Listed here are 12 films that contain gallium together with their surface energy, ionisation energy and band gap, which were obtained from PBEsol calculations in VASP 6.6.1.

| crystal | crystal structure | film | surface energy (J/m²) | ionisation energy (eV) | band gap (eV) |
|---|---|---|---|---|---|
| AlGaSbAs(11-20) | P3m1 | 8.4 Å | 0.494 | 5.1 | 1.144 |
| Ga6As5P(010) | Cm | 11.9 Å | 0.703 | 5.0 | 0.837 |
| GaCuTe2(110) | I-42d | 6.4 Å | 0.377 | 4.9 | 0.217 |
| Li3AlGa2O6(010) | C2/m | 8.6 Å | 1.709 | 5.8 | 2.707 |
| NbGaO4(010) | Cmmm | 6.7 Å | 0.222 | 7.3 | 2.895 |
| Ga2InSbP2(100) | I-4m2 | 4.1 Å | 0.534 | 4.8 | 0.780 |
| GaAgBrN(11-20) | R3m | 6.7 Å | 0.488 | 5.8 | 0.885 |
| Al3Ga2P5(010) | Cm | 5.8 Å | 1.005 | 5.6 | 0.393 |
| AlGaPN(010) | Cm | 5.2 Å | 1.026 | 5.2 | 1.240 |
| Ga2O3(10-11) | R-3c | 4.1 Å | 1.430 | 7.1 | 2.287 |
| Ga2AsN(11-20) | R3m | 7.1 Å | 0.277 | 4.9 | 0.511 |
| GaAlSb2(11-20) | P3m1 | 8.7 Å | 0.527 | 4.9 | 0.916 |

The smallest band gap is found for GaCuTe2(110) (0.217 eV), the largest band gap for NbGaO4(010) (2.895 eV). Crystals with a higher ionisation energy tend to have a larger band gap as well. Compared with GaAlSb2(11-20), Al3Ga2P5(010) has a higher ionisation energy (5.6 eV vs. 4.9 eV) and still a smaller band gap (0.393 eV vs. 0.916 eV), contrary to the trend. The tendency is also broken by GaAgBrN(11-20) and AlGaPN(010), since GaAgBrN(11-20), despite its higher ionisation energy (5.8 eV, compared with 5.2 eV for AlGaPN(010)), has a band gap of 0.885 eV, which is smaller than the 1.240 eV of AlGaPN(010). Splitting the table into the 3 crystals that contain oxygen and the rest gives mean values of band gap of 2.630 eV and 0.769 eV, respectively.